Calculations with LDA in VASP provided the elastic constant C11, band gap and volume per atom of 11 crystals that contain gallium, which are presented in the following table.

```
crystal             C11 (GPa)  band gap (eV)  volume per atom (Å³)
AlGa2InO6 (R3)         390.41          2.882                   9.8
Ga3AsP2 (P3m1)         163.15          1.209                  20.4
GaInP2 (P-4m2)         143.39          0.938                  22.1
GaIn2P3 (I-4m2)        135.36          0.792                  23.0
GaAs (zinc blende)     117.36          0.510                  22.1
GaAgTe2 (I-42d)         72.65          0.281                  29.0
Al2Ga2InAs5 (R3m)      129.00          0.225                  23.3
GaAlSb2 (P3m1)         100.86          0.167                  28.3
Ga3InN4 (Pm-3m)        338.72          0.000                  10.1
GaPt3 (Cu3Au type)     366.93          0.000                  14.5
GaBSb2 (P3m1)          130.13          0.000                  22.4
```

Among the crystals in the table, AlGa2InO6 has the highest elastic constant C11, at 390.41 GPa, and GaAgTe2 has the lowest elastic constant C11, at 72.65 GPa. The data suggest an inverse tendency: where the elastic constant C11 is higher, the volume per atom is usually smaller. One departure from the trend concerns GaIn2P3 and GaAs. With 135.36 GPa against 117.36 GPa, GaIn2P3 has the higher elastic constant C11, but its volume per atom (23.0 Å³) is larger than that of GaAs (22.1 Å³).